Crystals that contain germanium: formation energy and density of states near the Fermi level

The formation energy and density of states near the Fermi level below were calculated for 17 crystals that contain germanium with PBEsol, using GPAW 26.7.0.

| crystal | formation energy (eV/atom) | DOS within 0.2 eV of the Fermi level (states/eV per atom) |
|---|---|---|
| NiGe3S4 (Pmmm) | -0.245 | 0.488 |
| NiPdGe (P6_3/mmc) | -0.273 | 0.599 |
| InNi2Ge (Heusler) | -0.100 | 0.393 |
| ZrGe (NiAs type) | -0.614 | 0.364 |
| Ge2Sn3Pb (Imm2) | 0.102 | 0.121 |
| Si3Ge2C (Imm2) | 0.161 | 0.086 |
| Ti3Ge (Pm-3n) | -0.469 | 1.496 |
| NiPd2PtGe2 (P-6m2) | -0.376 | 0.524 |
| NbMo2Si5Ge (Cm) | -0.520 | 0.312 |
| Ta4Ge2SnC3 (P3m1) | 0.338 | 0.500 |
| SiGeSn (P3m1) | 0.109 | 0.054 |
| Ca2AuGe (Amm2) | -0.674 | 0.627 |
| CoGe (Pnma) | -0.281 | 0.740 |
| HfSiGe (Fdd2) | -0.565 | 0.304 |
| VWSi2Ge2 (Amm2) | -0.293 | 0.352 |
| FeGe (zinc blende) | 0.844 | 1.848 |
| Ta3SiGe4 (P-43m) | 0.931 | 0.669 |

Sorting by density of states near the Fermi level leaves the formation energy without a clear pattern. Of all entries, FeGe has the highest density of states near the Fermi level (1.848 states/eV per atom) and SiGeSn the lowest (0.054 states/eV per atom).